The table lists 7 crystals of space group P2/m with their density and volume per atom, calculated with PBEsol in Quantum ESPRESSO 7.5. The mean atomic mass is not a calculated result. It follows from the formula.

```
crystal    density (g/cm³)  volume per atom (Å³)  mean atomic mass (u)
Zr4In5Co2              8.1                 19.62                  96.1
ZrHf2N2               11.5                 13.79                  95.2
Zr6HfTiN8              8.0                 11.45                  55.4
Y6ScGaN8               5.9                 13.34                  47.5
Ti2NbVS8               3.9                 17.69                  41.3
Si3GeO8                4.8                  8.24                  23.7
CrFeB8                 4.5                  7.14                  19.4
```

The volume per atom of Zr4In5Co2, 19.62 Å³, is the largest volume per atom in the table. At the other end stands CrFeB8 with 7.14 Å³. The volume per atom and the mean atomic mass tend to increase together. An exception is Ti2NbVS8: its volume per atom is larger than that of Zr6HfTiN8 (17.69 Å³ against 11.45 Å³), yet its mean atomic mass is lower (41.3 u against 55.4 u).